Computed effective hole mass and band gap of crystals that contain tin

For 9 crystals that contain tin, the effective hole mass and band gap given here were computed with TASK, using GPAW 26.7.0. Structural relaxation was done separately, with rev-vdW-DF2, prior to the calculations reported here.

| crystal | structure | hole mass (mₑ) | band gap (eV) |
|---|---|---|---|
| Ge2Sn2TeSe3 | Pm | 0.340 | 0.994 |
| Ge5Sn3TeSe7 | Pm | 0.369 | 1.109 |
| Ge2Sn2Se3S | Pm | 0.363 | 1.153 |
| Sn2SeS | P2_1/m | 0.268 | 1.291 |
| BaSnO2 | P4mm | 1.042 | 1.355 |
| MgSnS2 | P4mm | 0.777 | 1.564 |
| Sn2SbS2Br3 | Cmc2_1 | 1.546 | 1.593 |
| Zn5Sn3TeSe7 | Pm | 0.898 | 2.308 |
| GeSnO2 | Cmc2_1 | 0.928 | 2.474 |

As a rule, though with exceptions, a crystal whose band gap is larger also has a larger effective hole mass. Not every pair follows it, however. For Sn2SeS the band gap is 1.291 eV and for Ge5Sn3TeSe7 it is 1.109 eV, so Sn2SeS has the larger band gap, but its effective hole mass of 0.268 mₑ is smaller than the 0.369 mₑ found for Ge5Sn3TeSe7. Taking only the 5 crystals that contain selenium, the effective hole mass averages 0.448 mₑ, whereas the others average 1.073 mₑ. A near match in band gap (1.564 eV for MgSnS2, 1.593 eV for Sn2SbS2Br3) does not carry over to the effective hole mass, which is 0.777 mₑ for MgSnS2 and 1.546 mₑ for Sn2SbS2Br3. At 1.546 mₑ, the effective hole mass of Sn2SbS2Br3 is the largest listed, whereas that of Sn2SeS, at 0.268 mₑ, is the smallest.

Not all of the crystals listed here are necessarily accessible in practice, since calculations of this kind do not settle that question, and some exist only on paper.